Here 15 crystals that contain beryllium are set side by side by their volume per atom and band gap. Every value was computed with PBEsol using Quantum ESPRESSO.

| crystal | volume per atom (Å³) | band gap (eV) |
|---|---|---|
| BeO (rock salt) | 5.894 | 8.37 |
| BeSe (P4_2/mnm) | 17.683 | 2.72 |
| Be4Se3S (P-43m) | 16.154 | 2.38 |
| Be4Te3Se (P-43m) | 20.699 | 1.76 |
| Zn3BeSe4 (P3m1) | 20.959 | 1.68 |
| Ba2BeN2 (I4/mmm) | 19.981 | 0.73 |
| ZrBeB (P-6m2) | 11.483 | 0.00 |
| BeHgF3 (cubic perovskite) | 10.546 | 0.00 |
| BeSe (rock salt) | 14.435 | 0.00 |
| BeCd5 (R32) | 18.939 | 0.00 |
| MgBe (Pmma) | 14.581 | 0.00 |
| Be5Cd (R32) | 10.256 | 0.00 |
| Be2Si (antifluorite) | 12.107 | 0.00 |
| VMnBe (Ama2) | 10.406 | 0.00 |
| La2Be3As4 (P-6m2) | 23.629 | 0.00 |

In this set of crystals, the volume per atom does not appear to depend in any clear way on the band gap. The volume per atom spans a range from 5.894 Å³ for BeO up to 23.629 Å³ for La2Be3As4.